Effective electron mass and volume per atom of crystals that contain cadmium, calculated values

I computed the effective electron mass and volume per atom for 10 crystals that contain cadmium with PBE+D3, using VASP 6.6.1, and collect the results in the following table.

```json
[
  {"crystal": "Cd3Br2Cl2F2", "structure": "Fmmm", "electron mass (mₑ)": 0.304, "volume per atom (Å³)": 29.1},
  {"crystal": "CdCl2", "structure": "R-3m", "electron mass (mₑ)": 0.377, "volume per atom (Å³)": 25.4},
  {"crystal": "Cd3Sn3Se5S", "structure": "P3m1", "electron mass (mₑ)": 0.741, "volume per atom (Å³)": 31.9},
  {"crystal": "CdS", "structure": "P6_3mc", "electron mass (mₑ)": 0.125, "volume per atom (Å³)": 25.2},
  {"crystal": "ZnCd3Te4", "structure": "P-43m", "electron mass (mₑ)": 0.065, "volume per atom (Å³)": 33.2},
  {"crystal": "Sr2CdP2", "structure": "Ibam", "electron mass (mₑ)": 0.934, "volume per atom (Å³)": 26.9},
  {"crystal": "ZnCd3S4", "structure": "P-43m", "electron mass (mₑ)": 0.135, "volume per atom (Å³)": 23.7},
  {"crystal": "Mg4CdO5", "structure": "Immm", "electron mass (mₑ)": 0.320, "volume per atom (Å³)": 10.3},
  {"crystal": "Cd3Cl4F2", "structure": "I4/mmm", "electron mass (mₑ)": 0.334, "volume per atom (Å³)": 27.9},
  {"crystal": "ZnCd3Se4", "structure": "P-43m", "electron mass (mₑ)": 0.066, "volume per atom (Å³)": 27.1}
]
```

In this table I find no clear relation between the volume per atom and the effective electron mass. Nearly the same volume per atom does not mean the same effective electron mass here: Sr2CdP2 has 26.9 Å³ and 0.934 mₑ, ZnCd3Se4 has 27.1 Å³ and 0.066 mₑ. In the series ZnCd3S4 23.7 Å³, ZnCd3Se4 27.1 Å³, ZnCd3Te4 33.2 Å³, one element moves down its group and the volume per atom increases every time.